## Crystals of space group F-43m that contain oxygen: band gaps

The rows hold 7 crystals of space group F-43m that contain oxygen. Their band gaps are calculated values, obtained with PBE in FLEUR. Mean atomic mass comes from the formula alone, not from the calculations.

| crystal | mean atomic mass (u) | band gap (eV) |
|---|---|---|
| SrLaTaZnO6 | 57 | 2.66 |
| LaMgTlMoO6 | 56 | 1.16 |
| ZnIn4CdO8 | 55 | 1.00 |
| BaNaTiBiO6 | 51 | 0.61 |
| SrLaNbZnO6 | 48 | 2.56 |
| MgCdCo4O8 | 36 | 0.60 |
| MgZn4O8 | 32 | 0.00 |

Sort the rows by band gap, and the mean atomic mass mostly rises along with it. SrLaNbZnO6 breaks the tendency. With 2.56 eV, its band gap is larger than the 1.00 eV of ZnIn4CdO8. Its mean atomic mass of 48 u is lower than the 55 u of ZnIn4CdO8. The band gap ranges from 0.00 eV for MgZn4O8 to 2.66 eV for SrLaTaZnO6. Split the table. The 3 crystals that contain lanthanum average 2.13 eV in band gap, the remaining ones 0.55 eV. In band gap, BaNaTiBiO6 and MgCdCo4O8 are close, at 0.61 eV and 0.60 eV. In mean atomic mass they are far apart, at 51 u and 36 u.

Calculated with PBE, band gaps tend to come out smaller than in measurements.